### Results for crystals of space group Cccm: lattice parameter b, density and lattice parameter c

This section reports lattice parameter b, density and lattice parameter c of 6 crystals of space group Cccm, computed with PBE in GPAW.

| crystal | b (Å) | density (g/cm³) | c (Å) |
|---|---|---|---|
| SrAl3Ga | 11.113 | 3.523 | 6.37 |
| Sc2GeTe4 | 11.727 | 5.447 | 8.32 |
| ScGeSbTe4 | 11.910 | 5.756 | 8.48 |
| ScInGeTe4 | 12.084 | 5.789 | 8.47 |
| Al4CuAu | 8.834 | 6.209 | 8.68 |
| ZrHfTi2N4 | 8.834 | 8.080 | 6.26 |

No clear relation between the lattice parameter c and the lattice parameter b is apparent in this table.

The results say nothing about whether every crystal listed can be produced. Some of them exist only on paper.